The defect formation energy and density of states near the Fermi level reported here for 16 nitrogen vacancies in crystals that contain nitrogen are calculated values. I obtained them with PBEsol, as implemented in GPAW, and list them in the table.

<table>
<tr><th>crystal</th><th>crystal structure</th><th>defect</th><th>defect formation energy (eV)</th><th>DOS within 0.4 eV of the Fermi level (states/eV per atom)</th></tr>
<tr><td>Al6PN5</td><td>P3m1</td><td>N vacancy (site 2 of 5), cell of 35 atoms</td><td>5.73</td><td>0.17</td></tr>
<tr><td>TaNb2N3</td><td>P-62m</td><td>N vacancy, cell of 35 atoms</td><td>4.88</td><td>0.21</td></tr>
<tr><td>Al8C3N4</td><td>R-3m</td><td>N vacancy (site 2 of 2), cell of 44 atoms</td><td>4.19</td><td>0.06</td></tr>
<tr><td>ZrHf3CN3</td><td>Pmm2</td><td>N vacancy (site 2 of 3), cell of 31 atoms</td><td>3.72</td><td>0.30</td></tr>
<tr><td>TaNbCN</td><td>P3m1</td><td>N vacancy, cell of 35 atoms</td><td>3.61</td><td>0.48</td></tr>
<tr><td>ZrHfN2</td><td>I4_1/amd</td><td>N vacancy, cell of 31 atoms</td><td>3.42</td><td>0.32</td></tr>
<tr><td>Zr5CN4</td><td>R-3m</td><td>N vacancy (site 2 of 2), cell of 29 atoms</td><td>3.39</td><td>0.31</td></tr>
<tr><td>TaNbN2</td><td>P-3m1</td><td>N vacancy (next to 3 Nb and 3 Ta), cell of 31 atoms</td><td>3.18</td><td>0.31</td></tr>
<tr><td>Hf2Ti6CN7</td><td>I4/mmm</td><td>N vacancy (site 1 of 3), cell of 31 atoms</td><td>3.16</td><td>0.38</td></tr>
<tr><td>ZrMoN2</td><td>P-6m2</td><td>N vacancy, cell of 35 atoms</td><td>3.11</td><td>0.32</td></tr>
<tr><td>ZrTiN2</td><td>Pmmn</td><td>N vacancy (next to 4 Ti and 2 Zr), cell of 31 atoms</td><td>3.08</td><td>0.39</td></tr>
<tr><td>Hf4Nb2C3N3</td><td>Pm</td><td>N vacancy (site 1 of 3), cell of 23 atoms</td><td>2.70</td><td>0.29</td></tr>
<tr><td>V4C3N</td><td>Pm-3m</td><td>N vacancy, cell of 31 atoms</td><td>1.37</td><td>0.59</td></tr>
<tr><td>WN</td><td>NiAs type</td><td>N vacancy, cell of 35 atoms</td><td>0.70</td><td>0.39</td></tr>
<tr><td>VW2N3</td><td>P-6m2</td><td>N vacancy (next to 6 W), cell of 23 atoms</td><td>0.66</td><td>0.38</td></tr>
<tr><td>MoN</td><td>P6_3/mmc</td><td>N vacancy, cell of 31 atoms</td><td>0.40</td><td>0.43</td></tr>
</table>

The calculated defect formation energy is lowest for the N vacancy in MoN, with 0.40 eV, and highest for the N vacancy in Al6PN5, with 5.73 eV. On the whole, the defect formation energy falls as the density of states near the Fermi level rises: where the density of states near the Fermi level is higher, the defect formation energy is mostly lower. This does not hold for the N vacancy in TaNbCN and the N vacancy in Hf4Nb2C3N3. Although the N vacancy in TaNbCN has the higher density of states near the Fermi level (0.48 states/eV per atom against 0.29 states/eV per atom), its defect formation energy (3.61 eV) is higher than that of the N vacancy in Hf4Nb2C3N3 (2.70 eV). The reported defect energies apply to neutral defects and use the pure elements as the source and sink of atoms.